Calculated minimum direct gaps of crystals that contain molybdenum

Calculations with HSE06@PBE, carried out in GPAW 26.7.0, yielded the minimum direct gaps of the 12 crystals that contain molybdenum shown in the table. Before the present calculations, all structures had been relaxed using rVV10. The mean atomic mass listed in the table is obtained from the formula alone.

```
crystal            minimum direct gap (eV)  mean atomic mass (u)
WMoO6 (Pmc2_1)                        3.98                    47
WMoSe4 (P-6m2)                        1.69                    99
WMoTe2Se2 (P-6m2)                     1.16                   115
WMoSe4 (Pmma)                         1.53                    99
WMo3Se8 (P-6m2)                       1.81                    92
WMo3Te6Se2 (P3m1)                     1.35                   116
WMoS4 (P-6m2)                         1.94                    68
W3MoS8 (P-6m2)                        2.05                    75
WMo3Te8 (Pmm2)                        1.27                   124
W2MoS6 (Cm)                           2.14                    73
Mo2SeS3 (P3m1)                        1.66                    61
WMoTe4 (Pmmn)                         1.28                   132
```

Values of minimum direct gap extend from 1.16 eV, calculated for WMoTe2Se2, up to 3.98 eV, calculated for WMoO6. A general tendency is observed for the mean atomic mass to fall as the minimum direct gap rises. The tendency is not followed by W3MoS8 and Mo2SeS3. Although the minimum direct gap of W3MoS8 is larger (2.05 eV against 1.66 eV), its mean atomic mass is higher than that of Mo2SeS3 (75 u against 61 u). Crystals that contain tellurium, 4 in number, average 1.27 eV in minimum direct gap, while the remaining crystals average 2.10 eV.